Computed net spin moment per atom and ionisation energy across films that contain oxygen

The calculations used PBEsol in Quantum ESPRESSO and cover 11 films that contain oxygen. For each, the table gives the net spin moment per atom and ionisation energy.

| crystal | crystal structure | film | net moment per atom (μB) | ionisation energy (eV) |
|---|---|---|---|---|
| Li2MnO2(0001) | P-3m1 | 15.7 Å | 1.00 | 1.74 |
| Li2VAlO4(100) | Pmmn | 8.1 Å | 0.25 | 2.59 |
| La2FeS2O2(010) | C2/m | 3.9 Å | 0.57 | 3.04 |
| LiMnPO4(100) | I-4 | 4.8 Å | 0.71 | 4.57 |
| Mg5Zn3Cu2O10(11-20) | – | 8 Å, Cu at the surface | 0.10 | 4.71 |
| VCrO4(110) | Cmcm | 9.2 Å | 0.50 | 4.88 |
| MnSeO3(100) | Pnma | 6.0 Å | 1.00 | 5.16 |
| MnWO4(001) | P2/c | 10.0 Å | 0.83 | 5.31 |
| LiCoPO4(100) | I-4 | 11.9 Å | 0.43 | 5.44 |
| MnO2(001) | Pnma | 9.3 Å | 1.00 | 6.40 |
| NiP2O6(11-20) | P-31m | 6.7 Å | 0.22 | 6.82 |

In this table, the net spin moment per atom and the ionisation energy show no clear relation. Averaged over the 5 crystals that contain manganese, the net spin moment per atom is 0.91 μB, against 0.34 μB for the rest.